## Results for crystals of space group P-6m2: minimum optical phonon frequency and bulk modulus

For 18 crystals of space group P-6m2, minimum optical phonon frequency and bulk modulus were calculated with PBEsol in VASP and are given in the table.

```
crystal     min. optical phonon at Γ (cm⁻¹)  bulk modulus (GPa)
Sc2InCuO4                              44.1                 134
Sr2NiCuSb2                             62.4                  58
Zr4AlSiN2                              81.9                 162
Al2CuSiN4                             125.7                 211
TiCo6W                                132.2                 277
RbTiPBr2                               67.5                  40
ZrTaAlC                                65.8                 168
K2ZnCdSb2                              22.2                  25
ScNbAs2                               103.6                 124
TiNbCo6                               139.1                 250
HfNbCN                                185.3                 235
Nb2WCN2                               136.7                 340
TiW2CN2                               147.7                 370
Nb4AlSiN2                              85.5                 215
HfTiC2                                244.0                 254
LiMg7                                 102.2                  35
TiTaSi2                               134.8                 170
InCu2Sn                               116.3                  91
```

In most pairs of crystals, the one with the higher bulk modulus also had the higher minimum optical phonon frequency. Sc2InCuO4 and LiMg7 did not fit the tendency. Sc2InCuO4 had the higher bulk modulus, 134 GPa against 35 GPa, and still the lower minimum optical phonon frequency, 44.1 cm⁻¹ against 102.2 cm⁻¹. Another exception was found for ZrTaAlC and InCu2Sn. The bulk modulus of ZrTaAlC was higher (168 GPa against 91 GPa for InCu2Sn), but its minimum optical phonon frequency of 65.8 cm⁻¹ was lower than the 116.3 cm⁻¹ of InCu2Sn. Of the crystals listed, TiW2CN2 had the highest bulk modulus, 370 GPa, and K2ZnCdSb2 the lowest bulk modulus, 25 GPa. The calculations did not settle whether all of these crystals can be made, and some have never been made.